### Table of density of states near the Fermi level, basal-plane product of resistivity and mean free path and basal-plane Drude plasma energy for crystals with the hcp structure

Here 6 crystals with the hcp structure are compared by their density of states near the Fermi level, basal-plane product of resistivity and mean free path and basal-plane Drude plasma energy, each value calculated with LDA as implemented in FLEUR. All geometries come from an earlier relaxation with PBEsol.

```
crystal  DOS within 0.2 eV of the Fermi level (states/eV per atom)  basal-plane product of resistivity and mean free path (×10⁻¹⁶ Ω m²)  basal-plane Drude plasma energy (eV)
Be                                                           0.056                                                                 17.6                                  5.99
In                                                           0.467                                                                  8.1                                  9.52
Os                                                           0.580                                                                  6.3                                  8.14
Hf                                                           0.820                                                                 15.0                                  4.16
Lu                                                           1.604                                                                 13.2                                  3.78
Sc                                                           1.952                                                                 13.3                                  3.25
```

As a rule, though not without exceptions, a higher density of states near the Fermi level goes with a lower basal-plane Drude plasma energy in this table. In runs against this trend. Its density of states near the Fermi level is higher than that of Be (0.467 states/eV per atom against 0.056 states/eV per atom), yet its basal-plane Drude plasma energy is higher (9.52 eV against 5.99 eV). At the top of the range stands Sc, with a density of states near the Fermi level of 1.952 states/eV per atom. At the bottom stands Be, with 0.056 states/eV per atom.